**Lattice parameter a and density of crystals of space group Fm-3m that contain oxygen**

We calculated the lattice parameter a and density of 12 crystals of space group Fm-3m that contain oxygen with SevenNet-0, using SevenNet, and collected the results in the table below. The mean atomic mass is set by the formula alone, not by the calculations.

| crystal | mean atomic mass (u) | a (Å) | density (g/cm³) |
|---|---|---|---|
| Zr3SnO4F6 | 41 | 11.0505 | 5.6 |
| Ca6HfO8 | 36 | 9.6152 | 4.1 |
| Ba2InReO6 | 67 | 8.3418 | 7.7 |
| CsRbSb2O6 | 56 | 8.2809 | 6.5 |
| Sr2CuBiO6 | 54 | 8.1858 | 6.6 |
| ScTaSn2O6 | 56 | 8.1797 | 6.8 |
| Sr2CuWO6 | 52 | 8.0254 | 6.7 |
| Sr2CuSbO6 | 46 | 8.0018 | 5.9 |
| BaSrTi2O6 | 42 | 7.9819 | 5.4 |
| La2TiNiO6 | 48 | 7.8731 | 6.5 |
| Sr2TiMnO6 | 37 | 7.7873 | 5.3 |
| Sr2CuAsO6 | 41 | 7.7805 | 5.8 |

Sorting by mean atomic mass leaves the lattice parameter a scattered without a visible pattern.